Band gap and density for a set of crystals that contain tellurium

For 8 crystals that contain tellurium, we calculated the band gap and density with r2SCAN+D3(BJ), using the unnamed plane-wave code. The results are collected in the table.

| crystal | structure | band gap (eV) | density (g/cm³) |
|---|---|---|---|
| SiTe2 | C2/c | 0.52 | 4.5 |
| MgZn2CdTe4 | Pm | 1.61 | 5.2 |
| Cd3Te2Se | P3m1 | 0.73 | 5.7 |
| In2Te3 | Cmc2_1 | 0.49 | 6.0 |
| ThTe2I2 | C2/m | 1.06 | 6.1 |
| Sb2Te3 | C2/m | 0.36 | 6.3 |
| Zn4Hg2Te3Se3 | P3m1 | 0.00 | 6.5 |
| LaTe2 | P4/nmm | 0.00 | 6.9 |

Of all crystals in the table, LaTe2 has the highest density (6.9 g/cm³), and SiTe2 has the lowest density (4.5 g/cm³). Crystals with a higher density tend to have a smaller band gap. ThTe2I2 and SiTe2 go against this tendency. The density is 6.1 g/cm³ for ThTe2I2 and 4.5 g/cm³ for SiTe2, so it is higher for ThTe2I2, but the band gap of ThTe2I2 is larger: 1.06 eV compared with 0.52 eV.